Computed electronic permittivity, formation energy and static permittivity of crystals that contain tellurium

This table collects calculated electronic permittivity, formation energy and static permittivity for 6 crystals that contain tellurium. The method throughout is PBEsol, and the program is the unnamed code.

```
crystal,structure,electronic relative permittivity,formation energy (eV/atom),static relative permittivity
Mg3Te2Se,I-4m2,5.41,-0.9408,7.9
GaInTeS2,Cc,6.63,-0.5167,9.8
BaSr3Te4,Pm-3m,6.24,-1.7390,12.4
MgCdTe2,Cm,6.94,-0.6015,9.5
Mg5CdTe6,P31m,5.97,-0.7510,8.4
AlAgSiTe3Se,P1,9.94,-0.2607,12.0
```

The highest formation energy in the table belongs to AlAgSiTe3Se (-0.2607 eV/atom). The lowest formation energy belongs to BaSr3Te4 (-1.7390 eV/atom). Broadly, the electronic permittivity follows the formation energy: a higher formation energy mostly goes with a higher electronic permittivity. Compare Mg3Te2Se with BaSr3Te4: the formation energy of Mg3Te2Se is higher (-0.9408 eV/atom against -1.7390 eV/atom), while its electronic permittivity is lower (5.41 against 6.24). This runs against the tendency.